## The formation energy and minimum optical phonon frequency of crystals that contain oxygen

The following table gives calculated formation energy and minimum optical phonon frequency for 14 crystals that contain oxygen. The calculations used MACE-MPA-0 as implemented in MACE. The mean atomic mass is not a calculated result but follows directly from the chemical formula.

```
crystal	formation energy (eV/atom)	min. optical phonon at Γ (cm⁻¹)	mean atomic mass (u)
CaGeSnPb5O2 (Amm2)	-0.583	-138	129.9
InBiO2 (P4mm)	-1.179	72	88.9
La4S3O3 (P2/m)	-2.716	-123	70.0
LaIn2BiO6 (R32)	-2.037	-145	67.4
Ta2PbAs2O9 (I4/mmm)	-2.046	-291	61.6
ZnSn2O3 (Immm)	-1.242	-97	58.5
SrTaZnO4 (I4mm)	-2.461	-87	56.8
BaSrCuO3 (C2/m)	-2.129	70	56.1
RbLaCuO3 (Imm2)	-1.941	-146	56.0
Sr2NbGaO6 (P4/mmm)	-2.773	-38	43.4
YAsO3 (R3m)	-2.548	127	42.4
MgSc2PbO6 (P-6m2)	-2.496	-83	41.7
SrTi2GeO6 (P4/mmm)	-2.686	-219	35.2
Sc2AlInO6 (Cm)	-2.973	-106	32.8
```

The minimum optical phonon frequency is highest for YAsO3, with 127 cm⁻¹, and lowest for Ta2PbAs2O9, with −291 cm⁻¹. No consistent trend connects the formation energy with the minimum optical phonon frequency in this table. Imaginary phonon frequencies are listed as negative values in the table. Their presence shows that the structure is not stable in this form. Such calculations leave open whether each of these crystals can be synthesized. Some of them have been described only theoretically.